### Electron affinity, ionisation energy and band gap across films with (010) faces

For 10 films with (010) faces, we calculated the electron affinity, ionisation energy and band gap with PBE0@PBE, using GPAW 26.7.0, and collect the results here. All crystal structures used here come from an earlier relaxation with PBEsol.

| crystal | crystal structure | film | electron affinity (eV) | ionisation energy (eV) | band gap (eV) |
|---|---|---|---|---|---|
| BaCSNCl(010) | P2_1/m | 9.1 Å | 0.813 | 6.75 | 5.94 |
| Cs2Te(010) | Pnma | 8.6 Å | 1.205 | 4.02 | 2.82 |
| ZrO2(010) | Pnma | 3.4 Å | 1.654 | 8.76 | 7.11 |
| Ta2O5(010) | Pmmn | 6.5 Å | 2.743 | 7.20 | 4.46 |
| Al3GaP4(010) | Cm | 3.9 Å | 3.164 | 6.80 | 3.64 |
| CsI3(010) | Pnma | 10.2 Å | 3.284 | 6.65 | 3.36 |
| ZnSb(010) | Pbca | 11.5 Å | 3.571 | 5.01 | 1.44 |
| Al3AsP2(010) | Imm2 | 11.8 Å | 3.961 | 6.31 | 2.35 |
| GaInN2(010) | Cm | 6.7 Å | 4.073 | 6.57 | 2.50 |
| SiGeO4(010) | Cmmm | 6.1 Å | 4.577 | 9.72 | 5.15 |

The highest ionisation energy in the table belongs to SiGeO4(010) (9.72 eV), the lowest to Cs2Te(010) (4.02 eV). On the whole, entries whose band gap is larger also show a higher ionisation energy. BaCSNCl(010) runs against this trend: its band gap is larger than that of Ta2O5(010) (5.94 eV against 4.46 eV), yet its ionisation energy, at 6.75 eV, is lower than the 7.20 eV of Ta2O5(010). Here too the tendency fails, for Cs2Te(010) and Al3AsP2(010). Cs2Te(010) has the larger band gap (2.82 eV against 2.35 eV), and still its ionisation energy is lower (4.02 eV against 6.31 eV for Al3AsP2(010)). The 3 crystals that contain oxygen have a mean ionisation energy of 8.56 eV, the others 6.02 eV.